This table covers 6 crystals of space group P6_3/mcm that contain germanium. For each crystal it gives volume per atom and lattice parameter c. The values come from PBEsol calculations run in GPAW.

| crystal | volume per atom (Å³) | c (Å) |
|---|---|---|
| Y5Ge3 | 24.3 | 6.3302 |
| Hf5Ge3 | 18.7 | 5.5006 |
| Ta5Ge3 | 16.4 | 5.2840 |
| Ti5Ge3 | 15.7 | 5.1507 |
| W5Ge3 | 15.1 | 5.1456 |
| Mo5Ge3 | 15.0 | 5.0943 |

Ranking the crystals by volume per atom gives the same ranking as by lattice parameter c, without exception.